## Calculated band gaps of crystals of four elements

We calculated the band gaps of 8 crystals of four elements with HSE06+D4, running the unnamed code, and the values are set out in the table below. Relaxation of the crystal structures had been carried out earlier, with r2SCAN. The mean atomic mass was derived from the formula of each crystal rather than from the calculations.

```
crystal,band gap (eV),mean atomic mass (u)
In6Sb3AsP2 (Pmm2),0.252,99.26
In3SbAsP (Pmm2),0.372,95.35
In6SbAs3P2 (Pm),0.284,91.45
AlGa3Sb3As (Cm),0.492,84.54
Al2Ga2As3P (Fmm2),2.003,56.14
AlGaAsP (I2_12_12_1),2.145,50.65
AlGa3AsP3 (Cm),2.124,50.50
Al2Ga2AsP3 (Fmm2),2.131,45.16
```

The values of the band gap spanned the range between In6Sb3AsP2, with 0.252 eV, and AlGaAsP, with 2.145 eV. In most cases, a crystal with a larger band gap than another had a lower mean atomic mass. This did not hold for In3SbAsP and In6SbAs3P2. The band gap of In3SbAsP was larger (0.372 eV against 0.284 eV), while its mean atomic mass was higher (95.35 u against 91.45 u).